Films with (001) faces: electron affinity, ionisation energy, minimum direct gap and surface energy

The electron affinity, ionisation energy, minimum direct gap and surface energy below were calculated for 11 films with (001) faces with PBE, using GPAW.

```
crystal       crystal structure    film  electron affinity (eV)  ionisation energy (eV)  minimum direct gap (eV)  surface energy (J/m²)
InAs(001)                  Pa-3  11.3 Å                     4.4                     4.8                     0.34                    0.3
CaSe(001)             rock salt  14.9 Å                     2.6                     4.8                     2.21                    0.4
NaBiSe2(001)              Fd-3m  15.1 Å                     3.5                     4.9                     1.57                    0.2
RuP4(001)                   P-1  11.7 Å                     4.7                     5.0                     0.32                    1.4
AlN(001)              rock salt   4.0 Å                     2.1                     5.0                     2.96                    1.3
KI(001)               rock salt  18.0 Å                     1.9                     5.7                     3.81                    0.1
PbCO3(001)                 Pnma   8.6 Å                     2.7                     5.9                     3.24                    0.2
AlInO3(001)                C2/m  17.6 Å                     5.3                     6.3                     1.00                    1.4
HfTiO4(001)              P2_1/c  10.4 Å                     4.0                     6.6                     2.53                    1.2
NaCl(001)             rock salt   8.4 Å                     1.7                     6.7                     4.98                    0.1
SnO2(001)                  Pbcn  10.6 Å                     6.8                     7.3                     0.51                    1.4
```

Electron affinity and surface energy mostly rise together: a larger electron affinity usually means a higher surface energy. InAs(001) and AlN(001) are an exception. With 4.4 eV against 2.1 eV, InAs(001) has the larger electron affinity, yet its surface energy of 0.3 J/m² is lower than the 1.3 J/m² of AlN(001). NaBiSe2(001) and CaSe(001) are another exception: NaBiSe2(001) has the larger electron affinity (3.5 eV against 2.6 eV), but its surface energy is lower (0.2 J/m² against 0.4 J/m²).